The densities of states near the Fermi level shown for these 7 crystals of four elements come from PW91 calculations run in FLEUR. Before these calculations, the structures had been relaxed with LDA. The mean atomic mass is derived from the formula alone.

| crystal | DOS within 0.2 eV of the Fermi level (states/eV per atom) | mean atomic mass (u) |
|---|---|---|
| BaNbSO2 (P4/mmm) | 0.27 | 58.9 |
| La2GaAg4Sn (R-3m) | 0.27 | 112.2 |
| La2GaAg4Pb (R-3m) | 0.30 | 123.3 |
| La2GaInAg4 (R-3m) | 0.37 | 111.7 |
| TiVCN (P4/mmm) | 0.52 | 31.2 |
| Ta2GeSnC2 (P3m1) | 0.52 | 96.2 |
| TiTaWMo (Cmm2) | 1.02 | 127.2 |

Sorting the table by mean atomic mass leaves the density of states near the Fermi level without a clear pattern. Averaged over the 3 crystals that contain lanthanum, the density of states near the Fermi level is 0.31 states/eV per atom, against 0.58 states/eV per atom for the rest.

These calculations say nothing about whether every crystal listed can be made, and some are known only on paper.